# A table of calculated band gap, electron affinity and ionisation energy for films that contain cadmium

Using CP2K 2026.2 and LDA, we determined the band gap, electron affinity and ionisation energy of 14 films that contain cadmium. The table summarizes these results. The geometries were taken from an earlier relaxation with PBEsol.

| crystal | crystal structure | film | band gap (eV) | electron affinity (eV) | ionisation energy (eV) |
|---|---|---|---|---|---|
| CdF2(110) | fluorite | 3.8 Å | 3.09 | 5.17 | 8.26 |
| CdSO4(100) | Pmn2_1 | 6.5 Å | 2.87 | 5.07 | 7.93 |
| Cd2SnO4(010) | Pbam | 14.9 Å | 0.48 | 5.80 | 6.28 |
| Zn3CdO4(11-20) | P3m1 | 8.2 Å | 0.93 | 5.31 | 6.24 |
| ZnCdO2(11-20) | P3m1 | 5.1 Å | 1.11 | 5.09 | 6.20 |
| Zn3Cd2Se2S3(11-20) | R3m | 8.0 Å | 1.92 | 4.16 | 6.08 |
| Cd5TeS4(11-20) | R3m | 8.4 Å | 1.36 | 4.43 | 5.79 |
| Zn4CdSe5(11-20) | R3m | 8.1 Å | 1.68 | 4.07 | 5.76 |
| CdTe(11-20) | wurtzite | 9.2 Å | 1.70 | 3.85 | 5.55 |
| Cd3HgTe4(010) | Cm | 6.9 Å | 1.69 | 3.85 | 5.54 |
| CdPbTe2(11-20) | R-3m | 4.4 Å | 0.95 | 4.17 | 5.11 |
| CdHg4Te5(11-20) | R3m | 6.9 Å | 1.00 | 4.10 | 5.11 |
| MnCdSeS(11-20) | R3m | 3.8 Å | 0.42 | 4.44 | 4.86 |
| NaLaCd4P4(100) | P2/m | 14.0 Å | 0.80 | 3.75 | 4.55 |

Among these crystals, the ionisation energy was highest for CdF2(110), with 8.26 eV, and lowest for NaLaCd4P4(100), with 4.55 eV. A higher ionisation energy was, as a rule, accompanied by a larger electron affinity. Against this tendency, the ionisation energy of Zn4CdSe5(11-20) (5.76 eV) exceeded that of MnCdSeS(11-20) (4.86 eV), while the electron affinity of Zn4CdSe5(11-20), at 4.07 eV, was smaller than that of MnCdSeS(11-20), at 4.44 eV. Averaged over the 4 crystals that contain oxygen, the ionisation energy was 6.66 eV. The remaining crystals averaged 5.66 eV.